**Calculated ionisation energy and electron affinity of films that contain bismuth**

The following table covers 9 films that contain bismuth. The ionisation energy and electron affinity given there were calculated in GPAW with PBEsol. The structures were not relaxed in these calculations but had been relaxed with PBE before.

```
crystal           crystal structure                    film  ionisation energy (eV)  electron affinity (eV)
NaBiF4(11-20)                  R-3m                   6.2 Å                    6.48                     2.7
AlBiO3(11-20)                   R3c                  10.8 Å                    5.71                     3.4
Bi2SO2(101)                  I4/mmm                  11.1 Å                    4.87                     3.2
Bi2SeO2(101)                 I4/mmm                   7.5 Å                    4.60                     3.0
Ga4BiSbP2(11-20)                  –  8 Å, Bi at the surface                    4.60                     3.6
Ge2BiSbTe5(010)                  Cm                   6.2 Å                    4.53                     3.7
In3BiP2(100)                      –   7 Å, P at the surface                    4.46                     4.4
GaInBiAs(11-20)                 R3m                   8.9 Å                    4.37                     3.8
In2BiSb(110)                      –  9 Å, Bi at the surface                    4.25                     3.7
```

There is a general tendency for the electron affinity to be smaller where the ionisation energy is higher. This does not hold for AlBiO3(11-20) and Bi2SeO2(101). The ionisation energy of AlBiO3(11-20) is higher, at 5.71 eV against 4.60 eV, but its electron affinity is larger, at 3.4 eV against 3.0 eV. A further exception concerns In3BiP2(100) and In2BiSb(110): In3BiP2(100) has the higher ionisation energy of the two (4.46 eV against 4.25 eV), yet its electron affinity is larger than that of In2BiSb(110) (4.4 eV against 3.7 eV).